Density of states near the Fermi level and maximum shift of a host atom across titanium vacancies in crystals that contain silicon, computed values

This report covers 10 titanium vacancies in crystals that contain silicon. Their density of states near the Fermi level and maximum shift of a host atom were obtained from r2SCAN calculations carried out with VASP 6.6.1.

| crystal | crystal structure | defect | DOS within 0.4 eV of the Fermi level (states/eV per atom) | max. shift of a host atom (Å) |
|---|---|---|---|---|
| HfTi3Si8 | Amm2 | Ti vacancy (site 2 of 2), cell of 35 atoms | 0.25 | 0.16 |
| ZrHfTi2Si8 | Pm | Ti vacancy (site 2 of 2), cell of 23 atoms | 0.28 | 0.13 |
| TiMoSi4 | P2/c | Ti vacancy, cell of 23 atoms | 0.34 | 0.19 |
| Ti2TaNbSi4 | Pmmm | Ti vacancy (next to 8 Si and 4 Ta), cell of 31 atoms | 0.45 | 0.27 |
| TiSi | Pnma | Ti vacancy, cell of 31 atoms | 0.45 | 0.11 |
| Ti3IrSi4 | Pm | Ti vacancy (site 2 of 3), cell of 31 atoms | 0.47 | 0.16 |
| Ti3MoSi4 | Pm | Ti vacancy (site 1 of 3), cell of 31 atoms | 0.50 | 0.17 |
| HfTi7Si8 | Fmmm | Ti vacancy (site 2 of 4), cell of 31 atoms | 0.56 | 0.20 |
| Ti5Nb3Si8 | Cmmm | Ti vacancy (site 3 of 3), cell of 31 atoms | 0.59 | 0.19 |
| Ti5Si3 | P6_3/mcm | Ti vacancy (15-fold site), cell of 31 atoms | 0.66 | 0.04 |

The largest maximum shift of a host atom belongs to the Ti vacancy in Ti2TaNbSi4 (0.27 Å), the smallest maximum shift of a host atom to the Ti vacancy in Ti5Si3 (0.04 Å). For this set of crystals there is no obvious connection between the density of states near the Fermi level and the maximum shift of a host atom.